The table below lists the mean nearest-neighbour distance, minimum optical phonon frequency and maximum zone-centre phonon frequency without LO shift of 13 crystals of space group Immm, calculated with HISS in the unnamed plane-wave code. The column for the mean atomic mass is taken from the formula rather than from the calculations.

```
crystal   mean nearest-neighbour distance (Å)  min. optical phonon at Γ (cm⁻¹)  mean atomic mass (u)  max. phonon at Γ, no LO shift (cm⁻¹)
Au2Pt                                   2.844                               84                   196                                   139
PtRh2                                   2.677                              130                   134                                   187
PtRu2                                   2.603                              133                   132                                   215
Nb2CoSi2                                2.378                              129                    60                                   500
Nb2NiSi2                                2.396                              122                    60                                   506
Nb2PtSi2                                2.462                              112                    87                                   530
La2TaN3O                                2.137                             -135                    74                                   677
HfTi2C3                                 2.173                              211                    52                                   719
Ti2VC3                                  2.093                              233                    30                                   744
Y2TaN3O                                 2.052                             -205                    60                                   798
Lu2TaN3O                                2.030                             -243                    84                                   828
Sc2TaN3O                                1.931                             -276                    47                                   869
TaAl2N3O                                1.825                             -517                    42                                  1091
```

The mean nearest-neighbour distance mostly falls as the maximum zone-centre phonon frequency without LO shift rises. Nb2PtSi2 and Nb2CoSi2 go against this: Nb2PtSi2 has a maximum zone-centre phonon frequency without LO shift of 530 cm⁻¹ and Nb2CoSi2 one of 500 cm⁻¹, but the mean nearest-neighbour distance is 2.462 Å for Nb2PtSi2 and 2.378 Å for Nb2CoSi2, so that of Nb2PtSi2 is larger. In the series Sc2TaN3O 1.931 Å, Y2TaN3O 2.052 Å, La2TaN3O 2.137 Å, only one element changes, moving down its group, and the mean nearest-neighbour distance goes up at every step. If a phonon frequency below is negative, read it as imaginary. That is a sign the structure, in this form, is not stable. Whether all of these crystals can be made is not something these calculations show. A few of them exist only on paper.